# Crystals of three elements: elastic constant C12, elastic constant C44, elastic constant C11 and volume per atom

This table gives the elastic constant C12, elastic constant C44, elastic constant C11 and volume per atom of 8 crystals of three elements. The figures were calculated, using PBEsol within VASP 6.6.1.

```
crystal      structure  C12 (GPa)  C44 (GPa)  C11 (GPa)  volume per atom (Å³)
CoNiRu            P3m1      190.2     112.48      469.3                11.548
NiPt2W          P4/mmm      266.6      58.64      364.5                14.041
Nb2AlN        P6_3/mmc      136.2     156.89      332.1                13.723
Zr3CN              R-3      150.3     105.43      323.5                14.595
AlGa3P4            R3m       51.7      45.35      163.1                20.184
GdAuSn    half-Heusler       61.3      42.66      139.1                24.881
ZnSiAs2          I-42d       53.3      57.92      116.7                21.393
CaSn2Sb2         P-3m1       63.5      12.42       59.8                30.949
```

Of the crystals listed, CaSn2Sb2 has the largest volume per atom (30.949 Å³) and CoNiRu the smallest (11.548 Å³). The volume per atom and the elastic constant C11 tend to move in opposite directions: a larger volume per atom mostly goes with a lower elastic constant C11. Compare NiPt2W with Nb2AlN. The volume per atom is 14.041 Å³ for NiPt2W and 13.723 Å³ for Nb2AlN, so NiPt2W has the larger volume per atom, but its elastic constant C11 is higher: 364.5 GPa against 332.1 GPa.